Arsenic-doped crystals that contain selenium: change in volume per atom and distance to the site's neighbours

The table lists 15 arsenic-doped crystals that contain selenium with their change in volume per atom and distance to the site's neighbours, calculated with PBE+D3(BJ) in VASP 6.6.1.

| crystal | crystal structure | defect | change in volume (%) | mean distance to neighbours (Å) |
|---|---|---|---|---|
| Sb4Te5Se | P2/m | As-doped, cell of 40 atoms | -0.979 | 2.940 |
| SnSeS | P3m1 | As-doped, cell of 24 atoms | -0.391 | 2.722 |
| Hf3Se2S4 | P-3m1 | As-doped, cell of 36 atoms | -0.606 | 2.714 |
| Sn4Se7S | P3m1 | As-doped, cell of 36 atoms | -1.998 | 2.710 |
| Zr2HfSe4S2 | P3m1 | As-doped, cell of 36 atoms | -1.553 | 2.675 |
| ZrHfSe4 | P-3m1 | As-doped, cell of 24 atoms | -1.531 | 2.655 |
| In2TeSe | R3m | As-doped, cell of 28 atoms | -1.321 | 2.653 |
| HfSe2 | CdI2 type | As-doped, −0.5% biaxial strain in the (0001) plane, cell of 27 atoms | -0.897 | 2.638 |
| VWSe2S2 | P-6m2 | As-doped, cell of 24 atoms | -0.368 | 2.552 |
| WMo2Se3S3 | Cm | As-doped, cell of 27 atoms | -1.102 | 2.546 |
| W3MoSe3S5 | Cm | As-doped, cell of 24 atoms | -0.923 | 2.543 |
| Mo4Se3S5 | P3m1 | As-doped, cell of 36 atoms | -0.851 | 2.541 |
| MoSe2 | P6_3/mmc | As-doped, cell of 24 atoms | -1.210 | 2.525 |
| Pt4Te3Se5 | P3m1 | As-doped, cell of 36 atoms | -0.835 | 2.508 |
| TiPt2Se6 | P-3m1 | As-doped, cell of 36 atoms | -0.457 | 2.492 |

Change in volume per atom: maximum for As-doped VWSe2S2 (-0.368 %), minimum for As-doped Sn4Se7S (-1.998 %). In this set, the change in volume per atom and the distance to the site's neighbours appear unrelated.